## Crystals that contain aluminium compared by density and electronic permittivity

The following table gives density and electronic permittivity for each of 9 crystals that contain aluminium, as calculated at the r2SCAN+D3(BJ) level in the unnamed plane-wave code.

```
crystal	density (g/cm³)	electronic relative permittivity
GaAlP2 (R3m)	3.22	10.320
AlCuTe2 (I-42d)	5.33	8.555
AlAs (wurtzite)	3.75	8.162
YScAlN3 (P3m1)	4.98	8.084
AlAgO2 (P6_3/mmc)	6.37	5.323
AlAgO2 (P3m1)	6.56	4.992
GaAlN2 (P3m1)	4.79	4.733
AlN (wurtzite)	3.30	4.186
ScAlO3 (R3c)	4.13	3.912
```

The density ranges from 3.22 g/cm³ for GaAlP2 to 6.56 g/cm³ for AlAgO2 (P3m1). Comparing the density with the electronic permittivity across the table reveals no consistent pattern. If the table is split into the 3 crystals that contain oxygen and the remainder, the mean density is 5.69 g/cm³ in the first group and 4.23 g/cm³ in the second.